## Survey of films that contain zinc: ionisation energy, minimum direct gap and electron affinity

For 8 films that contain zinc, the ionisation energy, minimum direct gap and electron affinity were calculated with PBE, using Quantum ESPRESSO 7.5. The table collects the results.

```
crystal,crystal structure,film,ionisation energy (eV),minimum direct gap (eV),electron affinity (eV)
MgZn3O4(010),Cm,4.9 Å,5.9,1.9,3.96
MgZnSe2(11-20),R3m,6.2 Å,5.8,2.2,3.60
ZnO(10-10),–,"11 Å, Zn at the surface",5.8,0.9,4.88
ZnCdO2(010),Pmc2_1,12.1 Å,5.5,0.5,5.04
MgZnTe2(110),Pmc2_1,11.6 Å,5.5,2.0,3.53
Zn5Te2Se2S(11-20),R3m,8.3 Å,5.5,1.7,3.76
Zn2TeSe(11-20),R3m,8.4 Å,5.4,1.7,3.77
ZnSe2(110),Pa-3,9.0 Å,5.2,0.9,4.35
```

There is a tendency for the electron affinity to be smaller in crystals whose minimum direct gap is larger. MgZn3O4(010) and Zn5Te2Se2S(11-20) go against the tendency. With 1.9 eV against 1.7 eV, the minimum direct gap of MgZn3O4(010) is larger, while its electron affinity, 3.96 eV, is larger than that of Zn5Te2Se2S(11-20), 3.76 eV.

A mean electron affinity of 4.63 eV holds for the 3 crystals that contain oxygen, against 3.80 eV for the rest. ZnCdO2(010) has the largest electron affinity in the table, 5.04 eV, and MgZnTe2(110) has the smallest, at 3.53 eV.